Surface energy and mean nearest-neighbour distance: results for films with (010) faces

Below are 10 films with (010) faces with their surface energy and mean nearest-neighbour distance. We computed them with r2SCAN, using VASP.

```
crystal         crystal structure   film  surface energy (J/m²)  mean nearest-neighbour distance (Å)
BaCSNCl(010)               P2_1/m  4.6 Å                    0.2                                 1.95
K4HfCS6(010)                 Imm2  5.7 Å                    0.3                                 2.38
CuAsS(010)                   Pnma  3.8 Å                    0.4                                 2.21
Ga2InAs3(010)              Cmc2_1  7.1 Å                    0.6                                 2.44
ZrNb2CN2(010)                Immm  9.0 Å                    1.5                                 2.19
In2O3(010)                   Pbcn  5.5 Å                    1.5                                 2.08
Zr3HfNbN5(010)               Imm2  9.0 Å                    1.5                                 2.20
HfTiO4(010)              P2_12_12  7.6 Å                    1.5                                 1.91
HfSnO4(010)                P2_1/c  7.2 Å                    1.5                                 2.00
CoPtSiGe(010)              Pmc2_1  6.0 Å                    1.9                                 2.29
```

In mean nearest-neighbour distance, HfTiO4(010) sits at the bottom with 1.91 Å. Ga2InAs3(010) sits at the top with 2.44 Å. Knowing the surface energy of a crystal here does not tell much about its mean nearest-neighbour distance.